### Crystals that contain arsenic: formation energy and mean nearest-neighbour distance

Calculated with PBE in the unnamed plane-wave code, the formation energy and mean nearest-neighbour distance of 10 crystals that contain arsenic are set out below. The column of mean atomic mass follows directly from each formula rather than from the calculations.

<table>
<tr><th>crystal</th><th>mean atomic mass (u)</th><th>formation energy (eV/atom)</th><th>mean nearest-neighbour distance (Å)</th></tr>
<tr><td>AsPO4 (Cmcm)</td><td>28.3</td><td>−1.577</td><td>1.6383</td></tr>
<tr><td>Al2B2AsP3 (Amm2)</td><td>30.4</td><td>−0.205</td><td>2.1407</td></tr>
<tr><td>Ga4In4AsP7 (Pm)</td><td>64.4</td><td>−0.311</td><td>2.4474</td></tr>
<tr><td>Nb4AsP3 (Cc)</td><td>67.4</td><td>−0.943</td><td>2.5504</td></tr>
<tr><td>AlIn3As2P2 (Amm2)</td><td>72.9</td><td>−0.297</td><td>2.5249</td></tr>
<tr><td>Ga2SbAs3 (Imm2)</td><td>81.0</td><td>−0.057</td><td>2.5533</td></tr>
<tr><td>NiCu3Sb3As5 (Pm)</td><td>82.4</td><td>0.011</td><td>2.4853</td></tr>
<tr><td>Al2BiAs (P3m1)</td><td>84.5</td><td>−0.134</td><td>2.5674</td></tr>
<tr><td>Cs7K5In2As6 (Pm)</td><td>90.3</td><td>−0.387</td><td>3.1682</td></tr>
<tr><td>NbCrW2AsP (P4mm)</td><td>103.1</td><td>−0.145</td><td>2.5686</td></tr>
</table>

- Of the crystals listed, Cs7K5In2As6 has the largest mean nearest-neighbour distance (3.1682 Å) and AsPO4 the smallest mean nearest-neighbour distance (1.6383 Å).
- Crystals with a higher mean atomic mass tend to have a larger mean nearest-neighbour distance as well.
- The tendency does not hold for NiCu3Sb3As5 and Nb4AsP3. Here the crystal with the higher mean atomic mass, NiCu3Sb3As5 (82.4 u against 67.4 u), has the smaller mean nearest-neighbour distance (2.4853 Å against 2.5504 Å).